The band gaps of 16 crystals that contain silver are listed below. They were computed with GPAW, using GLLB-SC. The crystal structures had been relaxed with PBE before these calculations. The mean atomic mass in the table was not calculated. It is taken from the formula.

```
crystal        structure  mean atomic mass (u)  band gap (eV)
LiAgF2             I-42d                 38.20          3.798
LiAgGeO3            Pmm2                 39.24          2.003
Li3AgBrCl3          I4mm                 39.37          4.313
AlAgO2              R-3m                 41.71          2.499
LiAgGeS3            P2_1                 47.27          2.906
Ag2O3               Fdd2                 52.75          1.337
SrAgOF            P4/nmm                 57.62          1.550
Ag2GeS3           Cmc2_1                 64.09          1.248
YAgS2               R-3m                 65.22          3.881
Cs2YAgCl6          Fm-3m                 67.53          6.444
In2Ag4BrCl5         P3m1                 76.52          3.351
AgBiO2          P6_3/mmc                 87.21          2.430
KAgIBr               R3m                 88.44          4.020
AgBr         zinc blende                 93.89          2.647
AgI          zinc blende                117.39          2.532
AgBiSe2             R-3m                118.70          0.857
```

For these crystals, the mean atomic mass and the band gap appear unrelated. The band gap ranges from 0.857 eV for AgBiSe2 to 6.444 eV for Cs2YAgCl6.